Table of mean nearest-neighbour distance and density for crystals of space group P-3m1

Calculations with rVV10 in Quantum ESPRESSO 7.5 give the mean nearest-neighbour distance and density of 11 crystals of space group P-3m1. The table collects the results. One column differs in kind. The mean atomic mass follows from the formula and is not a calculated result.

| crystal | mean nearest-neighbour distance (Å) | mean atomic mass (u) | density (g/cm³) |
|---|---|---|---|
| GeBi4Te7 | 3.1229 | 150.15 | 7.198 |
| Au2Ge2Te5 | 2.9614 | 130.80 | 7.971 |
| Ge2Bi2Te5 | 3.0788 | 133.47 | 6.801 |
| TaWS4 | 2.4688 | 82.17 | 7.091 |
| Al3Pt2 | 2.5429 | 94.22 | 9.426 |
| TaWSe4 | 2.6021 | 113.45 | 8.539 |
| Ge2Sb2Te5 | 3.0443 | 114.09 | 6.014 |
| Sc2Ge2Te5 | 2.9585 | 97.02 | 5.411 |
| TaWTe4 | 2.8090 | 145.86 | 8.797 |
| NbSn3S8 | 2.5624 | 58.79 | 4.222 |
| Al3RhRu2 | 2.6122 | 64.33 | 7.747 |

Crystals with a higher mean atomic mass tend to have a larger mean nearest-neighbour distance as well. The rule is not strict. Compare TaWTe4 and Ge2Sb2Te5. The mean atomic mass of TaWTe4 is higher, at 145.86 u against 114.09 u. Yet its mean nearest-neighbour distance is smaller: 2.8090 Å against 3.0443 Å. In the series TaWS4 2.4688 Å, TaWSe4 2.6021 Å, TaWTe4 2.8090 Å, one element is replaced by the next one down its group. With each step, the mean nearest-neighbour distance increases.